Each row of the table belongs to one of 16 crystals that contain rhodium and gives Poisson's ratio and Young's modulus, calculated with PBEsol in Quantum ESPRESSO.

| crystal | structure | Poisson's ratio | Young's modulus (GPa) |
|---|---|---|---|
| RhRu | P4/mmm | 0.242 | 499 |
| RhIr | P4/mmm | 0.248 | 521 |
| Rh3Ir | Cu3Au type | 0.250 | 481 |
| Al3Rh2Ru | P-3m1 | 0.255 | 319 |
| Al3CoRh2 | P-3m1 | 0.274 | 279 |
| Be2AlRh3 | P-3m1 | 0.276 | 296 |
| BeRh | CsCl type | 0.286 | 294 |
| Ta2AlRhO8 | Imm2 | 0.306 | 276 |
| NbRhGe | half-Heusler | 0.328 | 198 |
| ZrRhAs | half-Heusler | 0.328 | 168 |
| NiRh3 | P-6m2 | 0.330 | 281 |
| Pd3Rh | Cu3Au type | 0.344 | 212 |
| Pt3Rh | Cu3Au type | 0.349 | 266 |
| ScRhSe | half-Heusler | 0.356 | 110 |
| AlCu3Rh2O6 | C2/m | 0.364 | 151 |
| Sc3AuRh2 | P-3m1 | 0.366 | 111 |

On the whole, the crystals with a higher Young's modulus are those with a lower Poisson's ratio, with some exceptions. Compare Pt3Rh with ZrRhAs: Pt3Rh has the higher Young's modulus, 266 GPa against 168 GPa, and still its Poisson's ratio (0.349) is higher than that of ZrRhAs (0.328). Sc3AuRh2 shows the highest Poisson's ratio here (0.366), RhRu the lowest (0.242). A clear contrast appears between Al3CoRh2 and NiRh3: nearly equal in Young's modulus (279 GPa, 281 GPa), they differ in Poisson's ratio (0.274, 0.330).